Table of volume per atom and elastic constant C12 for 8 crystals that contain tin. The calculations were done in VASP 6.6.1 with PBEsol.

\begin{tabular}{lrrr}
\hline
crystal & structure & volume per atom (Å³) & C12 (GPa) \\
\hline
Rb2SnBr6 & Fm-3m & 33.341 & 10 \\
Na2CdSnTe4 & I-42m & 29.896 & 27 \\
GeSn & P3m1 & 28.615 & 36 \\
Sc3GeSn & Pm-3m & 24.377 & 6 \\
ZnSnP2 & I-42d & 22.298 & 55 \\
Ti4PdPt3Sn4 & P-43m & 19.375 & 116 \\
Mg3SnO & Pm-3m & 16.379 & 45 \\
Sr2HfSnO6 & P4/mmm & 13.581 & 78 \\
\hline
\end{tabular}

The elastic constant C12 of Ti4PdPt3Sn4 is highest in the table at 116 GPa, while that of Sc3GeSn is lowest at 6 GPa. There is a general tendency for a higher elastic constant C12 to come with a smaller volume per atom. Na2CdSnTe4 and Sc3GeSn don't fit this. The elastic constant C12 of Na2CdSnTe4 is higher (27 GPa vs. 6 GPa), but its volume per atom of 29.896 Å³ is larger than the 24.377 Å³ of Sc3GeSn.